## Crystals that contain molybdenum and their formation energy, mean nearest-neighbour distance and entropy at 298 K

The table lists the formation energy, mean nearest-neighbour distance and entropy at 298 K of 11 crystals that contain molybdenum. We calculate all values with PET-OMAD-S in UPET 0.3.1.

```
crystal	structure	formation energy (eV/atom)	mean nearest-neighbour distance (Å)	entropy at 298 K (J/(K·mol of atoms))
Mo3P2C	R32	-0.4109	2.338	19.05
MoP	Pnma	-0.6723	2.439	22.43
Mo3Si	Pm-3n	-0.3689	2.502	24.49
RuMoSi	half-Heusler	-0.2126	2.490	25.16
TiMo2	I4/mmm	-0.1720	2.678	27.77
AlRu2Mo	Heusler	-0.3094	2.621	28.81
MoAs	I4_1md	-0.2525	2.536	29.22
MoGe2	I4/mmm	-0.2435	2.666	29.28
WMo	Cmmm	0.0001	2.715	31.34
TaW2Mo	Pmmm	-0.0890	2.743	32.74
TaRuWMo	F-43m	-0.1047	2.717	34.20
```

TaRuWMo has the highest entropy at 298 K in the table (34.20 J/(K·mol of atoms)), and Mo3P2C has the lowest entropy at 298 K (19.05 J/(K·mol of atoms)). Crystals with a higher entropy at 298 K tend to have a larger mean nearest-neighbour distance as well. MoAs does not follow this trend. Its entropy at 298 K is higher than that of TiMo2 (29.22 J/(K·mol of atoms) against 27.77 J/(K·mol of atoms)), but its mean nearest-neighbour distance is smaller (2.536 Å against 2.678 Å). Taking the 3 crystals that contain tungsten as one group, we obtain a mean entropy at 298 K of 32.76 J/(K·mol of atoms). The other crystals give 25.78 J/(K·mol of atoms).